The table lists 14 gallium vacancies with their defect formation energy and maximum gap near the Fermi level. I calculated all values with PBE in Quantum ESPRESSO 7.5.

```json
[
  {"crystal": "MgGaInO4", "crystal structure": "R3m", "defect": "Ga vacancy, cell of 27 atoms", "defect formation energy (eV)": 8.56, "max. gap near the Fermi level (eV)": 1.6},
  {"crystal": "MgGa4CdO8", "crystal structure": "F-43m", "defect": "Ga vacancy, cell of 27 atoms", "defect formation energy (eV)": 8.56, "max. gap near the Fermi level (eV)": 1.7},
  {"crystal": "Ga3NO3", "crystal structure": "R-3m", "defect": "Ga vacancy (next to 6 O), cell of 27 atoms", "defect formation energy (eV)": 7.15, "max. gap near the Fermi level (eV)": 1.9},
  {"crystal": "AlGa2N3", "crystal structure": "P6_3mc", "defect": "Ga vacancy (site 2 of 2), cell of 35 atoms", "defect formation energy (eV)": 6.97, "max. gap near the Fermi level (eV)": 1.5},
  {"crystal": "AlGa5N6", "crystal structure": "Cm", "defect": "Ga vacancy (site 4 of 5), cell of 35 atoms", "defect formation energy (eV)": 6.93, "max. gap near the Fermi level (eV)": 1.3},
  {"crystal": "AlGa3InN5", "crystal structure": "Cm", "defect": "Ga vacancy (site 1 of 3), cell of 29 atoms", "defect formation energy (eV)": 6.91, "max. gap near the Fermi level (eV)": 0.6},
  {"crystal": "GaAlN2", "crystal structure": "P3m1", "defect": "Ga vacancy (site 3 of 3), cell of 47 atoms", "defect formation energy (eV)": 6.81, "max. gap near the Fermi level (eV)": 1.0},
  {"crystal": "YScGaN3", "crystal structure": "P3m1", "defect": "Ga vacancy, −3% biaxial strain in the (0001) plane, cell of 23 atoms", "defect formation energy (eV)": 5.66, "max. gap near the Fermi level (eV)": 0.8},
  {"crystal": "MnGa2O4", "crystal structure": "spinel", "defect": "Ga vacancy, cell of 27 atoms", "defect formation energy (eV)": 4.26, "max. gap near the Fermi level (eV)": 1.1},
  {"crystal": "GaIn3P4", "crystal structure": "P-4m2", "defect": "Ga vacancy, +1.6% biaxial strain in the (001) plane, cell of 31 atoms", "defect formation energy (eV)": 4.06, "max. gap near the Fermi level (eV)": 0.5},
  {"crystal": "Al2Ga3AsP4", "crystal structure": "Imm2", "defect": "Ga vacancy (next to 2 As and 2 P), cell of 29 atoms", "defect formation energy (eV)": 3.86, "max. gap near the Fermi level (eV)": 1.1},
  {"crystal": "GaB3P4", "crystal structure": "P-43m", "defect": "Ga vacancy, cell of 31 atoms", "defect formation energy (eV)": 2.58, "max. gap near the Fermi level (eV)": 0.3},
  {"crystal": "Al2Ga4Sb3P3", "crystal structure": "P-4m2", "defect": "Ga vacancy (site 2 of 2), cell of 23 atoms", "defect formation energy (eV)": 2.37, "max. gap near the Fermi level (eV)": 0.3},
  {"crystal": "GaTe", "crystal structure": "–", "defect": "Ga vacancy, sheet, cell of 35 atoms", "defect formation energy (eV)": 1.71, "max. gap near the Fermi level (eV)": 0.7}
]
```

The maximum gap near the Fermi level and the defect formation energy tend to rise together in this table. Compare the Ga vacancy in Al2Ga3AsP4 with the Ga vacancy in AlGa3InN5: the Ga vacancy in Al2Ga3AsP4 has the larger maximum gap near the Fermi level (1.1 eV versus 0.6 eV), but a defect formation energy (3.86 eV) that is lower than that of the Ga vacancy in AlGa3InN5 (6.91 eV). I treat the defects as neutral, with energies for exchange of atoms with the pure elements.